## Band gaps for a set of crystals that contain gallium

We calculated the band gaps of 14 crystals that contain gallium with BLYP, using VASP, and collected the results in the table below. For the structures, we relied on a prior relaxation with PBE. We list the mean atomic mass for reference. It is taken from the formula rather than computed.

```
crystal           mean atomic mass (u)  band gap (eV)
AlGaSbN (Pmm2)                      58          0.000
AlGaAsN (R3m)                       46          0.000
Al2Ga2AsPN2 (Pm)                    41          0.000
AlGa6Sb7 (R3)                       93          0.000
AlGa (P-3m1)                        48          0.000
AlGaPN (Pmm2)                       35          0.000
GaInSe2 (I222)                      86          0.203
GaIn2BiSe6 (R3)                     98          0.673
Ga2Se3 (Cc)                         75          0.949
Al2GaAs3 (I-4m2)                    58          1.060
GaIn2BiS6 (R3)                      70          1.101
GaIn2BiO6 (R3)                      60          2.055
GaAlN2 (P3m1)                       31          2.709
LaGaO3 (I4/mcm)                     51          3.224
```

For the series GaIn2BiO6 2.055 eV, GaIn2BiS6 1.101 eV, GaIn2BiSe6 0.673 eV, replacing the element with the next one down the group lowers the band gap every time. In this table there is no clear relation between the mean atomic mass and the band gap.